**Comparing density, volume per atom and minimum direct gap across crystals of four elements**

Here we look at 13 crystals of four elements. For each one the table gives density, volume per atom and minimum direct gap, calculated with PBE using VASP.

| crystal | density (g/cm³) | volume per atom (Å³) | minimum direct gap (eV) |
|---|---|---|---|
| CsYCdSe3 (Cmcm) | 4.8 | 32.9 | 2.09 |
| Y2CdP2Br2 (R3m) | 4.0 | 30.0 | 0.52 |
| GaCuAsCl (Cc) | 4.2 | 24.3 | 0.43 |
| AlBSbAs (R3m) | 4.5 | 21.6 | 1.06 |
| Sr2Zr2S3O3 (Pmmm) | 4.2 | 19.9 | 1.10 |
| LaTaPb2O6 (Pmm2) | 7.6 | 18.1 | 2.13 |
| Ba2CaHf3O9 (P4/mmm) | 7.6 | 14.5 | 3.88 |
| HfSn2Pb3O9 (P4/mmm) | 9.2 | 14.1 | 2.17 |
| Y2TaNbO8 (P2) | 6.4 | 12.5 | 3.80 |
| KTi2BiO6 (P4/mmm) | 6.0 | 12.2 | 2.16 |
| ZrHfTi2O8 (Pmmm) | 5.8 | 11.8 | 1.88 |
| ScTa2GaO8 (Imm2) | 7.1 | 11.7 | 2.38 |
| ScAl2InN4 (P2/m) | 5.4 | 10.3 | 1.92 |

Ba2CaHf3O9 has the largest minimum direct gap in the table, 3.88 eV. At the other end, GaCuAsCl has the smallest minimum direct gap, 0.43 eV. The minimum direct gap and the density tend to move together. A crystal with a larger minimum direct gap usually has a higher density as well. Y2TaNbO8 and LaTaPb2O6 go against this tendency. Y2TaNbO8 has the larger minimum direct gap of the two (3.80 eV and 2.13 eV), but its density of 6.4 g/cm³ is lower than that of LaTaPb2O6, which is 7.6 g/cm³. It helps to look at a subset. Among the crystals, 8 contain oxygen. Their mean minimum direct gap is 2.44 eV, against 1.20 eV for the remaining ones.